Given below are work function and maximum atomic spin moment of 8 single layers, as calculated with PBE using SIESTA.

| crystal | work function (eV) | max. spin moment of an atom (μB) |
|---|---|---|
| CoSb2Te4 | 3.90 | 1.037 |
| NbFeS4 | 5.54 | 1.261 |
| ZrHfMoSe6 | 5.31 | 1.654 |
| HfVTe4 | 5.02 | 1.687 |
| FeNiO4 | 7.36 | 1.928 |
| VCl3 | 5.75 | 2.040 |
| NbCrS4 | 5.84 | 2.590 |
| CrPtSe4 | 5.57 | 2.688 |

The largest maximum atomic spin moment is found for CrPtSe4 (2.688 μB), the smallest for CoSb2Te4 (1.037 μB). Where the work function is larger, the maximum atomic spin moment is usually larger as well. Compare FeNiO4 (work function 7.36 eV, maximum atomic spin moment 1.928 μB) with CrPtSe4 (work function 5.57 eV, maximum atomic spin moment 2.688 μB). FeNiO4 has the larger work function, yet the smaller maximum atomic spin moment. With almost equal work function, 5.54 eV for NbFeS4 and 5.57 eV for CrPtSe4, the two still differ clearly in maximum atomic spin moment (1.261 μB and 2.688 μB).